Calculated effective hole mass and minimum direct gap for crystals of three elements

Here we compare 11 crystals of three elements. We calculate their effective hole mass and minimum direct gap with AM05, using VASP 6.6.1. PBE supplies the relaxed structures on which these calculations rest. The column of mean atomic mass needs no calculation. We read it off the formula.

```json
[
  {"crystal": "Ba2MgBr6", "structure": "P-3m1", "hole mass (mₑ)": 3.594, "mean atomic mass (u)": 86, "minimum direct gap (eV)": 3.32},
  {"crystal": "TaVO5", "structure": "Cm", "hole mass (mₑ)": 2.212, "mean atomic mass (u)": 45, "minimum direct gap (eV)": 1.72},
  {"crystal": "TaNbO5", "structure": "Cm", "hole mass (mₑ)": 2.161, "mean atomic mass (u)": 51, "minimum direct gap (eV)": 2.87},
  {"crystal": "Hf2SiN4", "structure": "Cc", "hole mass (mₑ)": 2.059, "mean atomic mass (u)": 63, "minimum direct gap (eV)": 2.37},
  {"crystal": "Ti3N2O3", "structure": "Cmc2_1", "hole mass (mₑ)": 1.769, "mean atomic mass (u)": 27, "minimum direct gap (eV)": 1.79},
  {"crystal": "Ge2N2O", "structure": "Cmc2_1", "hole mass (mₑ)": 1.545, "mean atomic mass (u)": 38, "minimum direct gap (eV)": 2.67},
  {"crystal": "ZrSn3S8", "structure": "R-3m", "hole mass (mₑ)": 0.994, "mean atomic mass (u)": 59, "minimum direct gap (eV)": 0.70},
  {"crystal": "Zn6SeS5", "structure": "P3m1", "hole mass (mₑ)": 0.416, "mean atomic mass (u)": 53, "minimum direct gap (eV)": 1.48},
  {"crystal": "YGa4N5", "structure": "Immm", "hole mass (mₑ)": 0.293, "mean atomic mass (u)": 44, "minimum direct gap (eV)": 0.52},
  {"crystal": "Hf3TiS8", "structure": "P-4m2", "hole mass (mₑ)": 0.277, "mean atomic mass (u)": 70, "minimum direct gap (eV)": 0.31},
  {"crystal": "AlGa2As3", "structure": "Cm", "hole mass (mₑ)": 0.086, "mean atomic mass (u)": 65, "minimum direct gap (eV)": 0.48}
]
```

- Of all entries, Ba2MgBr6 shows the largest effective hole mass (3.594 mₑ), while AlGa2As3 shows the smallest effective hole mass (0.086 mₑ).
- On the whole, the crystals with the larger effective hole mass also have the larger minimum direct gap.
- TaVO5 and Ge2N2O break the tendency. The effective hole mass is larger for TaVO5 (2.212 mₑ, against 1.545 mₑ), while the minimum direct gap is smaller for TaVO5 (1.72 eV, against 2.67 eV).
- On average, the effective hole mass is 0.562 mₑ for the 3 crystals that contain sulfur and 1.715 mₑ for the others.